For 13 arsenic-doped crystals, the change in volume per atom, substitution energy and maximum gap near the Fermi level listed in the table are results of calculations carried out with VASP at the PBE+D3(BJ) level.

```
crystal     crystal structure                                                                 defect  change in volume (%)  substitution energy (eV)  max. gap near the Fermi level (eV)
WSe2                 P6_3/mmc                                             As-doped, cell of 24 atoms                  -0.8                       1.5                                0.64
GaInTeSe                  R3m   As-doped, −2.4% biaxial strain in the (0001) plane, cell of 28 atoms                  -2.4                       1.4                                0.47
BiSbSe2Br2             P2_1/m                                             As-doped, cell of 24 atoms                  -0.8                       1.5                                0.81
MoS2                 P6_3/mmc   As-doped, +3.6% biaxial strain in the (0001) plane, cell of 24 atoms                  -1.2                       1.7                                0.21
MoSeS                   P-6m2                                             As-doped, cell of 24 atoms                  -0.5                       1.7                                0.49
WMoS4                   P-6m2                                             As-doped, cell of 24 atoms                  -0.2                       2.2                                0.48
MoSe2                     R3m  As-doped, −0.75% biaxial strain in the (0001) plane, cell of 36 atoms                  -1.9                       1.4                                0.61
Sb2Te2S                   R3m                                             As-doped, cell of 35 atoms                  -1.5                       0.8                                0.50
Al8Se7S                  P3m1                                             As-doped, cell of 64 atoms                  -0.3                       1.9                                0.71
Ga3InS4                  P3m1                                             As-doped, cell of 32 atoms                   0.7                       2.3                                0.90
WSeS                    P-3m1   As-doped, +1.5% biaxial strain in the (0001) plane, cell of 24 atoms                  -0.6                       2.0                                0.42
Bi2TeSe2                 R-3m                                             As-doped, cell of 35 atoms                  -1.8                       1.2                                0.54
HfSn4Se3S7                 Cm                                             As-doped, cell of 30 atoms                  -0.5                       1.5                                0.31
```

Taken together, the entries show the change in volume per atom growing with the substitution energy in most cases, so that a higher substitution energy mostly goes with a larger change in volume per atom. A counterexample is provided by As-doped GaInTeSe, whose substitution energy is higher than that of As-doped Sb2Te2S (1.4 eV against 0.8 eV) while its change in volume per atom is smaller (-2.4 % against -1.5 %). For the 3 crystals that contain tellurium, the mean substitution energy comes to 1.1 eV, and for the remaining crystals to 1.8 eV. The defects are neutral, and their energies refer to atoms exchanged with the pure elements.